Lattice parameter c and volume per atom for a set of crystals of space group R3c

Calculations with PBE in CP2K gave the lattice parameter c and volume per atom of 9 crystals of space group R3c, which are listed in the table. With PBE, volumes usually came out slightly above measured values, and densities slightly below.

```
crystal    c (Å)  volume per atom (Å³)
LiNbS3   17.0682                19.894
NaTaO3   13.6641                12.089
LiNbSe3  17.7390                22.823
HfZnO3   14.4282                11.786
LiNbO3   14.0409                10.984
TiAlO3   13.4478                 9.739
NbCuO3   14.4185                11.487
LiOsO3   13.2955                 9.948
AlInSe3  18.0526                23.810
```

Of all entries, AlInSe3 had the largest volume per atom, at 23.810 Å³, and TiAlO3 the smallest, at 9.739 Å³. In most pairs of crystals, the one with the larger volume per atom also had the larger lattice parameter c.

NaTaO3 and NbCuO3 did not fit this. The volume per atom of NaTaO3 was larger (12.089 Å³ against 11.487 Å³), but its lattice parameter c, 13.6641 Å, was smaller than the 14.4185 Å of NbCuO3. The mean volume per atom was 11.005 Å³ for the 6 crystals that contain oxygen and 22.176 Å³ for the rest. The series LiNbO3 10.984 Å³, LiNbS3 19.894 Å³, LiNbSe3 22.823 Å³ differed in only one element, taken from successive rows of one group, and its volume per atom increased step by step.